**Computed Young's modulus, bulk modulus and band gap for a set of crystals that contain tellurium**

Calculations with PBEsol in the unnamed code supply the Young's modulus, bulk modulus and band gap of the 9 crystals that contain tellurium shown below.

```
crystal	structure	Young's modulus (GPa)	bulk modulus (GPa)	band gap (eV)
Na3VTe4	P-43m	4.0	6	1.0
In2TeS2	Cc	33.8	24	0.9
MgCd2HgTe4	I-4	35.9	40	0.7
Cd5HgTe6	P3m1	36.9	41	0.3
Hg3TeSeS	Imm2	37.3	50	0.0
Ga3InTe2S4	Cm	40.2	24	1.9
ZrInAgTe3	P2_1/m	47.8	33	0.0
LiAgB2Te4	I-4	58.3	55	1.4
La4TeSO4	Cmmm	78.9	75	2.3
```

As a rule, the bulk modulus and the Young's modulus rise together in this table, although individual crystals may depart from this. The tendency does not hold for MgCd2HgTe4 and Ga3InTe2S4. With a bulk modulus of 40 GPa, MgCd2HgTe4 lies above Ga3InTe2S4 at 24 GPa, yet the Young's modulus of MgCd2HgTe4 is lower, with 35.9 GPa against 40.2 GPa. An additional case of this kind is given by Cd5HgTe6 and ZrInAgTe3, for which the higher bulk modulus belongs to Cd5HgTe6 (41 GPa, compared with 33 GPa for ZrInAgTe3), whereas the Young's modulus of Cd5HgTe6 is lower (36.9 GPa, compared with 47.8 GPa).

Band gaps calculated with PBEsol are usually smaller than the measured values.